Here we have 14 crystals of space group P3m1. Their density and formation energy were computed with r2SCAN, using VASP.

```
crystal     density (g/cm³)  formation energy (eV/atom)
Al7BN8                 3.31                       −1.54
MgMnO2                 3.65                       −2.39
Al2GaN3                4.27                       −1.33
Si5Ge3SnC3             4.53                        0.27
SiGeSn                 4.72                        0.10
AlIn3As3P              4.94                       −0.42
SiGe4Sn3               5.21                        0.08
ReWMoSe9               5.26                        0.19
MgZn2CdO4              5.33                       −1.82
Ga4SbN3                5.91                       −0.37
In6AsPN4               6.22                       −0.04
Ge2Pb5C3               8.44                        1.07
ZrHfN2                10.49                       −2.00
TiTaCo9W              11.50                       −0.03
```

Sorting the table by formation energy does not bring the density into any clear order. Looking at the formation energy, Ge2Pb5C3 sits at the top with 1.07 eV/atom, while MgMnO2 is at the bottom with −2.39 eV/atom. Taking the 4 crystals that contain germanium on their own gives a mean formation energy of 0.38 eV/atom, against −0.97 eV/atom for the others.